Calculated minimum optical phonon frequency, maximum zone-centre phonon frequency without LO shift and mean nearest-neighbour distance of crystals of two elements

The table lists the minimum optical phonon frequency, maximum zone-centre phonon frequency without LO shift and mean nearest-neighbour distance of 11 crystals of two elements, calculated with PBE+D3 in GPAW.

```
crystal,structure,min. optical phonon at Γ (cm⁻¹),"max. phonon at Γ, no LO shift (cm⁻¹)",mean nearest-neighbour distance (Å)
Li2S,antifluorite,352,396.06,2.437
SiS2,I-42d,123,534.98,2.152
BaS,NiAs type,50,231.43,3.209
GaS,P6_3/mmc,22,364.99,2.360
Li2Se,antifluorite,302,362.15,2.557
Na3As,Fm-3m,94,181.11,3.049
Ag2O,Pn-3m,41,523.44,2.076
LiCl,wurtzite,72,388.39,2.358
SnSe2,CdI2 type,118,240.18,2.735
Li2Te,antifluorite,270,310.92,2.775
Ga2Au,antifluorite,147,152.60,2.649
```

- BaS and Ag2O mark the two ends of the mean nearest-neighbour distance range, at 3.209 Å and 2.076 Å respectively.
- Mean nearest-neighbour distance and maximum zone-centre phonon frequency without LO shift are negatively correlated in this set: crystals whose mean nearest-neighbour distance is larger mostly have a lower maximum zone-centre phonon frequency without LO shift.
- This does not apply to every pair. BaS has a larger mean nearest-neighbour distance than Ga2Au (3.209 Å and 2.649 Å) and nevertheless a higher maximum zone-centre phonon frequency without LO shift (231.43 cm⁻¹ and 152.60 cm⁻¹).
- Descending the group gives Li2S 2.437 Å, Li2Se 2.557 Å, Li2Te 2.775 Å, that is, a mean nearest-neighbour distance that grows with every step.